The data cover 10 crystals of three elements. For each one the table gives the Debye temperature, bulk modulus and estimated Vickers hardness. We calculated them with PBEsol, using VASP.

```
crystal    structure  elastic Debye temperature (K)  bulk modulus (GPa)  estimated Vickers hardness (GPa)
AlIn3As4       I-42m                          264.2               59.71                                 4
GaAl3As4       P-4m2                          366.1               71.60                                 6
Al3As2P         Imm2                          419.8               76.98                                 6
Al5Sb3As2       Imm2                          313.0               59.91                                 5
Si7GeC8        F-43m                         1062.1              216.78                                27
Ga5InP6         Pmm2                          403.8               81.57                                 7
B4AsP3         I-42m                          926.4              162.18                                23
GaAl3As4       I-42m                          365.7               71.51                                 6
Ga3AlN4           Cm                          666.8              192.29                                17
B6PN5             Cm                         1613.8              316.49                                45
```

In most cases, the Debye temperature is higher where the bulk modulus is higher. This is a tendency, not a rule. One exception is Ga5InP6. It has a higher bulk modulus than Al3As2P (81.57 GPa against 76.98 GPa), but its Debye temperature is lower (403.8 K against 419.8 K). For the 6 crystals that contain arsenic, the bulk modulus averages 83.65 GPa. For the remaining crystals it averages 201.78 GPa.